This table holds calculated volume per atom, Poisson's ratio and transverse speed of sound of 7 crystals that contain tellurium. Method: vdW-DF-cx, program: SIESTA.

\begin{tabular}{lrrr}
\hline
crystal & volume per atom (Å³) & Poisson's ratio & transverse speed of sound (km/s) \\
\hline
Cd4Te3Se (P-43m) & 32.65 & 0.394 & 1.4 \\
CdTe (zinc blende) & 34.24 & 0.382 & 1.4 \\
CdTe (rock salt) & 27.60 & 0.312 & 1.9 \\
SnTe (rock salt) & 32.23 & 0.246 & 2.0 \\
Mg3Te2Se (Immm) & 24.73 & 0.219 & 2.9 \\
GeTe (R3m) & 27.74 & 0.219 & 2.5 \\
MgTe (rock salt) & 26.61 & 0.218 & 2.7 \\
\hline
\end{tabular}

The volume per atom is largest for CdTe (zinc blende), at 34.24 Å³, and smallest for Mg3Te2Se, at 24.73 Å³. Where the volume per atom is larger, the transverse speed of sound is usually lower.

Compare SnTe and CdTe (rock salt): the volume per atom is larger for SnTe (32.23 Å³, against 27.60 Å³), but the transverse speed of sound is higher (2.0 km/s, against 1.9 km/s). Averaged over the 3 crystals that contain cadmium, the volume per atom is 31.50 Å³. The remaining crystals average 27.83 Å³.